Crystals that contain sodium: maximum zone-centre phonon frequency without LO shift and volume per atom

Below are the maximum zone-centre phonon frequency without LO shift and volume per atom of 18 crystals that contain sodium. They were calculated with MACE, using MACE-MPA-0.

```
crystal	structure	max. phonon at Γ, no LO shift (cm⁻¹)	volume per atom (Å³)
NaLaTi2O6	I-42m	807	11.8
NaSbO3	P4/mbm	749	11.9
Na2TiMoO6	P4/mmm	815	12.0
NaTa2AgO6	R3	909	12.4
NaHF2	R-3m	1560	12.7
NaNb2AlO6	P4/mmm	663	13.1
NaHf2BiO6	P4mm	764	14.3
NaLaPb2O6	P4/mmm	600	15.3
Na3SbO4	P-43n	716	15.6
Rb2NaFeF6	Fm-3m	449	16.6
Na5CoSO2	P4/mmm	657	19.5
NaLiFe2Sb2	P4mm	370	20.5
Na2Pt	P6_3/mmc	216	21.5
NaAgBrCl	R3m	154	24.8
CsNaCd8As6	Pmmm	168	27.8
Na3Bi	Fm-3m	152	28.4
NaBi3	Cu3Au type	124	30.6
CsNaSe	half-Heusler	95	42.2
```

- A higher maximum zone-centre phonon frequency without LO shift generally went together with a smaller volume per atom.
- NaHF2 and NaLaTi2O6 did not follow this tendency. NaHF2 had the higher maximum zone-centre phonon frequency without LO shift of the two (1560 cm⁻¹ against 807 cm⁻¹), but its volume per atom of 12.7 Å³ was larger than the 11.8 Å³ of NaLaTi2O6.
- NaTa2AgO6 and NaSbO3 formed a further exception: NaTa2AgO6 had the higher maximum zone-centre phonon frequency without LO shift of the two (909 cm⁻¹ against 749 cm⁻¹), yet its volume per atom of 12.4 Å³ was larger than the 11.9 Å³ of NaSbO3.
- Averaged over the 9 crystals that contain oxygen, the maximum zone-centre phonon frequency without LO shift was 742 cm⁻¹. For the remaining crystals the mean was 365 cm⁻¹.
- NaHF2 had the highest maximum zone-centre phonon frequency without LO shift in the table (1560 cm⁻¹), and CsNaSe had the lowest maximum zone-centre phonon frequency without LO shift (95 cm⁻¹).